**Calculated band gaps of crystals that contain phosphorus**

For 12 crystals that contain phosphorus we collect here the band gaps, obtained from calculations with mBJ in VASP. The crystal structures had been relaxed beforehand with PBEsol. The mean atomic mass is not a result of the calculations. It follows directly from the chemical formula.

```
crystal             mean atomic mass (u)  band gap (eV)
LuPO4 (I4_1/amd)                    45.0          8.387
ScPO4 (I4_1/amd)                    23.3          5.844
LuScP2O8 (I-4m2)                    34.2          5.519
LaPO4 (I4_1/amd)                    39.0          5.021
Pb2P2S7 (C2)                        63.7          2.467
Ga3AsP2 (I-4m2)                     57.7          2.214
Al3As2P (Imm2)                      43.6          2.176
Ca3PN (Pnma)                        33.0          1.983
Sn2Pb4P2O13 (Imm2)                  63.6          1.880
Al6SbAsP4 (Cm)                      40.2          1.773
AlB2AsP2 (I-4m2)                    30.9          1.346
In6AsPO8 (P23)                      57.7          0.000
```

The band gap spans a range from 0.000 eV for In6AsPO8 to 8.387 eV for LuPO4. The mean atomic mass does not follow the band gap in any recognisable way across this set. A useful split is between the 5 crystals that contain arsenic and the others. The mean band gap is 1.502 eV for the former and 4.443 eV for the latter.